# Calculated band gap and mean nearest-neighbour distance for a set of crystals that contain arsenic

Quantum ESPRESSO calculations with PW91 give the band gap and mean nearest-neighbour distance of the 9 crystals that contain arsenic listed here.

```
crystal	band gap (eV)	mean nearest-neighbour distance (Å)
Na6BiAs (P-6m2)	0.0	3.045
BaAs2 (P6/mmm)	0.0	2.973
TaAs (P-62m)	0.0	2.537
Mg2CdAs2 (P-4m2)	0.0	2.716
GaInAs2 (P3m1)	0.0	2.541
AlInAs2 (P-4m2)	0.5	2.537
BaLiAs (P-6m2)	0.6	2.905
Al2InAs2P (I-4m2)	1.0	2.479
Al3AsP2 (P3m1)	1.4	2.397
```

Band gap and mean nearest-neighbour distance tend to move in opposite directions across the table. BaLiAs and TaAs run against this trend. The band gap of BaLiAs is larger (0.6 eV against 0.0 eV), but its mean nearest-neighbour distance is larger (2.905 Å against 2.537 Å). Extremes of mean nearest-neighbour distance: Na6BiAs at 3.045 Å and Al3AsP2 at 2.397 Å.